**Calculated mean nearest-neighbour distance and formation energy of crystals that contain zirconium**

This page gathers mean nearest-neighbour distance and formation energy for 11 crystals that contain zirconium. None of these numbers are measured. They come from MACE-MPA-0 calculations run in MACE.

```
crystal	mean nearest-neighbour distance (Å)	formation energy (eV/atom)
Zr2Ag (Cmmm)	3.0239	0.0223
ZrSi (Cmmm)	2.7228	-0.5675
ZrHfSe4 (P-4m2)	2.6789	-1.0303
Sc2ZrAs2S2 (Pmmm)	2.6222	-1.3030
ZrTiSe4 (C2/m)	2.4954	-1.0639
Zr2AlC (P6_3/mmc)	2.4806	-0.6943
ZrCo5RuGe6 (Cmm2)	2.4526	-0.3284
K2MgZrO4 (F-43m)	2.3889	-2.4337
Eu2ZrTiO6 (P4/mmm)	2.1532	-3.2784
ZrTiSnPb3O9 (Pm)	2.0708	-2.1955
Zr3TiO8 (P-4m2)	2.0434	-3.3408
```

On the whole, a larger mean nearest-neighbour distance goes with a higher formation energy in this table. Expect some exceptions. The tendency does not hold for ZrHfSe4 and ZrCo5RuGe6. The mean nearest-neighbour distance of ZrHfSe4 is 2.6789 Å and that of ZrCo5RuGe6 is 2.4526 Å, but the formation energy of ZrHfSe4 (-1.0303 eV/atom) is lower than that of ZrCo5RuGe6 (-0.3284 eV/atom). Zr2Ag comes out on top in mean nearest-neighbour distance, at 3.0239 Å, while Zr3TiO8 sits at the bottom with 2.0434 Å. Keep in mind that not every crystal listed here has necessarily been made. Some are known only from calculations, and these calculations cannot show whether they can be made.